Volume per atom and density of crystals of space group C2/c

For 11 crystals of space group C2/c, the volume per atom and density were calculated with PBEsol, using VASP, and the results are collected in the following table. It should be kept in mind that the mean atomic mass is determined by the formula, not by the calculations.

| crystal | volume per atom (Å³) | density (g/cm³) | mean atomic mass (u) |
|---|---|---|---|
| B | 6.6 | 2.70 | 10.8 |
| F | 14.9 | 2.11 | 19.0 |
| Al | 17.3 | 2.58 | 27.0 |
| H2CBr2 | 18.7 | 3.08 | 34.8 |
| BaC2 | 22.8 | 3.91 | 53.8 |
| Ba4ZrHf3O12 | 14.4 | 7.88 | 68.4 |
| Ga | 18.0 | 6.45 | 69.7 |
| Rb | 90.3 | 1.57 | 85.5 |
| In | 25.6 | 7.45 | 114.8 |
| La | 33.5 | 6.88 | 138.9 |
| Tl | 28.7 | 11.84 | 204.4 |

Rb stands at the upper end of the range, with a volume per atom of 90.3 Å³, and B at the lower end, with 6.6 Å³. The volume per atom and the mean atomic mass rise together in most cases, though not in every pair of crystals.

Al departs from this tendency. Its volume per atom is larger than that of Ba4ZrHf3O12 (17.3 Å³ against 14.4 Å³), yet its mean atomic mass is lower (27.0 u against 68.4 u). A similar exception is presented by BaC2 and Ga. Of the two, BaC2 has the larger volume per atom (22.8 Å³ and 18.0 Å³, respectively), while its mean atomic mass of 53.8 u is nonetheless lower than the value of 69.7 u obtained for Ga.